The table holds calculated Fermi velocity and density of states near the Fermi level. It covers 6 crystals with the rock-salt structure. The method is LDA+SOC, and the program is FLEUR MaX-R8.1. The crystal structures were relaxed with PBE before these calculations. The mean atomic mass is not a result of the calculations. It follows from the formula.

```
crystal  mean Fermi velocity (×10⁵ m/s)  mean atomic mass (u)  DOS within 0.2 eV of the Fermi level (states/eV per atom)
ZrAs                                7.2                    83                                                      0.515
SnC                                 6.8                    65                                                      0.461
GeC                                 7.1                    42                                                      0.451
ZrN                                10.3                    53                                                      0.330
ZrSi                                4.1                    60                                                      0.249
SiC                                 5.0                    20                                                      0.157
```

The density of states near the Fermi level ranges from 0.157 states/eV per atom for SiC to 0.515 states/eV per atom for ZrAs. A higher mean atomic mass tends to go with a higher density of states near the Fermi level. ZrSi and GeC are one exception to this. The mean atomic mass of ZrSi is higher (60 u against 42 u). Its density of states near the Fermi level is lower (0.249 states/eV per atom against 0.451 states/eV per atom).